This table gives the density, Poisson's ratio, Debye temperature and bulk modulus of 19 crystals that contain mercury. All values were calculated with Stillinger-Weber using LAMMPS.

| crystal | structure | density (g/cm³) | Poisson's ratio | elastic Debye temperature (K) | bulk modulus (GPa) |
|---|---|---|---|---|---|
| CdHg3Te4 | P-43m | 7.5 | 0.3350 | 149.3 | 42 |
| Hg4Te3Se | R3m | 8.1 | 0.3460 | 143.8 | 44 |
| CdHg2Te2Se | P3m1 | 7.4 | 0.3288 | 162.1 | 45 |
| Cd3HgTe3S | R3m | 6.3 | 0.3023 | 193.7 | 47 |
| Cd3HgTe3S | Pm | 6.3 | 0.3064 | 191.6 | 47 |
| Zn3CdHg4Te8 | Cm | 7.0 | 0.3351 | 166.8 | 47 |
| Hg3TeSe2 | P6_3mc | 8.2 | 0.3440 | 152.8 | 47 |
| Zn2HgTe3 | I-4m2 | 6.6 | 0.3369 | 176.3 | 48 |
| Zn3Hg3Te5Se | P3m1 | 7.0 | 0.3407 | 169.6 | 49 |
| Hg4TeSe2S | P3m1 | 8.1 | 0.3479 | 159.3 | 51 |
| HgCdSe2 | P6_3mc | 7.0 | 0.2975 | 205.5 | 53 |
| Zn2Hg2Te3S | Pm | 7.0 | 0.3614 | 173.4 | 57 |
| Cd4Hg2Se3S3 | P3m1 | 6.2 | 0.2760 | 246.2 | 58 |
| Hg5Se2S3 | R3m | 7.9 | 0.3406 | 186.4 | 61 |
| Hg3SeS2 | P3m1 | 7.9 | 0.3408 | 189.0 | 62 |
| ZnHg2SeS2 | Cm | 7.0 | 0.3409 | 212.2 | 66 |
| Zn3CdHg2S6 | Cm | 5.6 | 0.3341 | 280.7 | 84 |
| Zn3HgSeS3 | R3m | 5.4 | 0.3322 | 292.9 | 86 |
| Zn5Hg2TeS6 | R3m | 5.5 | 0.3492 | 286.3 | 96 |

The Debye temperature ranges from 143.8 K for Hg4Te3Se to 292.9 K for Zn3HgSeS3. The density and the Debye temperature mostly move in opposite directions in this table: a higher density usually goes with a lower Debye temperature. This does not hold for Hg3SeS2 and Zn3CdHg4Te8. Although the density of Hg3SeS2 is higher (7.9 g/cm³ compared with 7.0 g/cm³), its Debye temperature of 189.0 K is higher than the 166.8 K of Zn3CdHg4Te8. Likewise, HgCdSe2 does not follow the trend when compared with Zn2HgTe3. With a density of 7.0 g/cm³, HgCdSe2 exceeds the 6.6 g/cm³ of Zn2HgTe3, while its Debye temperature (205.5 K) is higher than the 176.3 K found for Zn2HgTe3. Of the crystals in the table, 11 contain sulfur. Their mean Debye temperature is 219.2 K, while that of the others is 165.8 K.